The table lists the outward shift of the neighbours and maximum gap near the Fermi level of 12 point defects in crystals that contain aluminium. All values come from calculations with PBE in VASP 6.6.1.

| crystal | crystal structure | defect | mean outward shift of neighbours (Å) | max. gap near the Fermi level (eV) |
|---|---|---|---|---|
| YAlO3 | R3 | Al-on-Y antisite (site 1 of 2), cell of 40 atoms | -0.20 | 3.925 |
| Al2Ga4As3P3 | Cm | P vacancy (site 1 of 3), cell of 35 atoms | -0.19 | 0.359 |
| AlGa2As2P | Imm2 | P vacancy, cell of 29 atoms | -0.17 | 0.284 |
| Al3GaAsP3 | Pmm2 | P vacancy (site 3 of 3), cell of 31 atoms | -0.15 | 0.990 |
| AlGa2InO6 | R3 | Ga-on-In antisite, cell of 40 atoms | -0.11 | 2.317 |
| AlIn3P4 | P-43m | P-on-In antisite, cell of 32 atoms | -0.11 | 0.506 |
| Al3GaSb2P2 | P-4m2 | Al-on-Ga antisite, cell of 32 atoms | 0.00 | 0.857 |
| GaAl3N4 | R-3m | N vacancy (next to 6 Al), cell of 31 atoms | 0.01 | 1.723 |
| GaAlN2 | C222 | Ga-on-Al antisite, −0.5% biaxial strain in the (110) plane, cell of 32 atoms | 0.06 | 2.582 |
| AlGaO3 | Cm | Ga-on-Al antisite (6-fold site), cell of 30 atoms | 0.06 | 2.914 |
| AlAs | zinc blende | As-on-Al antisite, cell of 54 atoms | 0.13 | 0.362 |
| AlGaIn2P4 | Pmm2 | In-on-Ga antisite, cell of 32 atoms | 0.14 | 1.208 |

In these crystals, the outward shift of the neighbours does not follow the maximum gap near the Fermi level in any clear way. At 0.14 Å, the outward shift of the neighbours of the In-on-Ga antisite in AlGaIn2P4 is the largest in the table. The smallest outward shift of the neighbours belongs to the Al-on-Y antisite in YAlO3, with -0.20 Å. A similar maximum gap near the Fermi level does not mean a similar outward shift of the neighbours: the P vacancy in Al2Ga4As3P3 has 0.359 eV and -0.19 Å, the As-on-Al antisite in AlAs has 0.362 eV and 0.13 Å.